What follows is a table of 11 crystals that contain oxygen. For each, the volume per atom and band gap come from calculations with PBE, carried out in GPAW.

| crystal | volume per atom (Å³) | band gap (eV) |
|---|---|---|
| Sr2HfSnO6 (P4/m) | 13.88 | 3.340 |
| KAs4BrO6 (P6/mmm) | 19.24 | 2.749 |
| Ca2TiSnO6 (Pmm2) | 12.99 | 2.701 |
| Y2TaNbO8 (Immm) | 13.44 | 2.337 |
| Mg4CdO5 (Immm) | 10.51 | 2.216 |
| MgHfO3 (P4mm) | 14.08 | 2.062 |
| MgZrO3 (I4/mcm) | 12.62 | 2.043 |
| ScTaSn2O6 (Pmm2) | 14.33 | 1.635 |
| SrCeCuO4 (I4mm) | 13.39 | 0.000 |
| PtO2 (fluorite) | 10.74 | 0.000 |
| VInAg2O5 (P4mm) | 13.89 | 0.000 |

Knowing the band gap of a crystal here tells us little about its volume per atom. Band gaps from PBE generally fall short of the measured ones. The volumes from PBE are usually somewhat larger than measured values, so the densities it gives are somewhat too low.